Here we have 10 crystals that contain nitrogen, and the table gives their densities of states near the Fermi level as we calculate them with r2SCAN in VASP. We take the crystal structures as relaxed beforehand with PBEsol, and compute everything here on top of them. We don't compute the mean atomic mass. It follows directly from the chemical formula.

```
crystal      structure  mean atomic mass (u)  DOS within 0.2 eV of the Fermi level (states/eV per atom)
MoN        zinc blende                 54.98                                                       1.01
Cr3GaN           Pm-3m                 47.94                                                       0.89
VN           NiAs type                 32.47                                                       0.45
Ta2Nb2VN5         C2/m                 66.87                                                       0.44
Nb3RuN4           P3m1                 54.48                                                       0.39
CrW2CN2           Imm2                 76.62                                                       0.36
ZrTi2N3          P-3m1                 38.16                                                       0.35
Zr3Hf2N5          C2/m                 70.07                                                       0.31
NbN              P-62m                 53.46                                                       0.12
GaInB2N4        P4/mmm                 32.77                                                       0.09
```

Mean atomic mass goes up and down with no clear relation to density of states near the Fermi level in these crystals. If we scan the density of states near the Fermi level column, MoN comes out on top and GaInB2N4 ends up at the bottom.